### Crystals that contain scandium: Debye temperature, effective hole mass and bulk modulus

Calculations with PBE, performed in SIESTA, provide the Debye temperature, effective hole mass and bulk modulus of the 6 crystals that contain scandium gathered in the following table.

| crystal | elastic Debye temperature (K) | hole mass (mₑ) | bulk modulus (GPa) |
|---|---|---|---|
| Sc2Al2InN5 (R-3m) | 743.26 | 0.637 | 202.38 |
| YScAlN3 (P3m1) | 719.33 | 0.421 | 189.67 |
| YScP2O8 (I-4m2) | 592.84 | 2.551 | 141.98 |
| ScInN2 (R-3m) | 571.16 | 0.427 | 175.71 |
| ScInO3 (R3c) | 499.20 | 1.688 | 158.36 |
| YScN2 (P3m1) | 451.55 | 0.468 | 128.07 |

In terms of bulk modulus, the table spans from YScN2, at 128.07 GPa, up to Sc2Al2InN5, at 202.38 GPa. On the whole, the Debye temperature is higher where the bulk modulus is higher, although the trend is not strict. An example of an exception is provided by ScInN2 and YScP2O8. The bulk modulus is higher for ScInN2 (175.71 GPa) than for YScP2O8 (141.98 GPa), but the Debye temperature is lower for ScInN2, at 571.16 K against 592.84 K. For the 3 entries that contain indium, the mean bulk modulus comes to 178.82 GPa. The other entries average 153.24 GPa.